Here is what I got for 8 films that contain tin. The table lists their density of states near the Fermi level, work function and surface energy, all calculated with PBE in CP2K 2026.2.

```json
[
  {"crystal": "Si5SnC2(010)", "crystal structure": "Cm", "film": "5.4 Å", "DOS within 0.2 eV of the Fermi level (states/eV per atom)": 0.44, "work function (eV)": 4.9, "surface energy (J/m²)": 1.241},
  {"crystal": "Li2MgGe2Sn(11-20)", "crystal structure": "R3m", "film": "6.8 Å", "DOS within 0.2 eV of the Fermi level (states/eV per atom)": 0.52, "work function (eV)": 4.3, "surface energy (J/m²)": 0.588},
  {"crystal": "Ni3Sn2Sb2(001)", "crystal structure": "C2/m", "film": "10.4 Å", "DOS within 0.2 eV of the Fermi level (states/eV per atom)": 0.54, "work function (eV)": 4.2, "surface energy (J/m²)": 0.616},
  {"crystal": "LiNi2Sn(110)", "crystal structure": "Heusler", "film": "10.6 Å", "DOS within 0.2 eV of the Fermi level (states/eV per atom)": 0.67, "work function (eV)": 4.2, "surface energy (J/m²)": 0.986},
  {"crystal": "InSn(010)", "crystal structure": "Cmme", "film": "4.6 Å", "DOS within 0.2 eV of the Fermi level (states/eV per atom)": 0.75, "work function (eV)": 4.1, "surface energy (J/m²)": 0.373},
  {"crystal": "In2AgSn(110)", "crystal structure": "P4/mmm", "film": "7.0 Å", "DOS within 0.2 eV of the Fermi level (states/eV per atom)": 0.46, "work function (eV)": 4.1, "surface energy (J/m²)": 0.367},
  {"crystal": "LaNiSnH2(11-20)", "crystal structure": "P6_3/mmc", "film": "8.9 Å", "DOS within 0.2 eV of the Fermi level (states/eV per atom)": 0.52, "work function (eV)": 3.8, "surface energy (J/m²)": 1.059},
  {"crystal": "Ti2SnC(11-20)", "crystal structure": "P6_3/mmc", "film": "6.3 Å", "DOS within 0.2 eV of the Fermi level (states/eV per atom)": 0.86, "work function (eV)": 3.4, "surface energy (J/m²)": 2.007}
]
```

Of all the entries, Ti2SnC(11-20) comes out with the highest surface energy (2.007 J/m²), while the lowest surface energy belongs to In2AgSn(110) (0.367 J/m²). I can't see any clear relation between the surface energy and the density of states near the Fermi level in this table. The surface energy of InSn(010) (0.373 J/m²) is very close to that of In2AgSn(110) (0.367 J/m²). Their density of states near the Fermi level is not: I get 0.75 states/eV per atom and 0.46 states/eV per atom.